# Summary of band gap on the k-point mesh, formation energy and maximum atomic spin moment for crystals that contain magnesium

The following table gives the band gap on the k-point mesh, formation energy and maximum atomic spin moment of 9 crystals that contain magnesium, as calculated in VASP with PBE+U. A gap below 0.1 eV counts as zero.

| crystal | structure | gap on the k-point mesh (eV) | formation energy (eV/atom) | max. spin moment of an atom (μB) |
|---|---|---|---|---|
| EuGdMgP2 | Cmc2_1 | 0.00 | −1.012 | 7.0 |
| GdMg2Ag9 | P6_3/mmc | 0.00 | −0.107 | 7.0 |
| Mg2Fe2SiO7 | P-42_1m | 3.00 | −2.356 | 4.2 |
| MgTi2FeO6 | P1 | 2.35 | −3.057 | 3.7 |
| Mg3Cr4O6F6 | I-43m | 2.21 | −2.610 | 3.0 |
| CaMgCoF6 | P-31c | 3.63 | −3.486 | 2.8 |
| MgHfNiO4 | P4_122 | 3.87 | −2.935 | 1.8 |
| MgNi4O6 | Cmcm | 0.00 | −1.416 | 1.7 |
| MgV2O5 | Cmcm | 2.45 | −2.643 | 1.1 |

In most cases, a higher formation energy goes together with a smaller band gap on the k-point mesh. Compare Mg2Fe2SiO7 and MgTi2FeO6: the formation energy is higher for Mg2Fe2SiO7 (−2.356 eV/atom as opposed to −3.057 eV/atom), yet the band gap on the k-point mesh of Mg2Fe2SiO7 is larger, at 3.00 eV against 2.35 eV. Splitting the table by whether the crystals contain oxygen gives 6 crystals with a mean formation energy of −2.503 eV/atom, and a mean of −1.535 eV/atom for the rest. Of the crystals in the table, GdMg2Ag9 has the highest formation energy, at −0.107 eV/atom, and CaMgCoF6 has the lowest, at −3.486 eV/atom.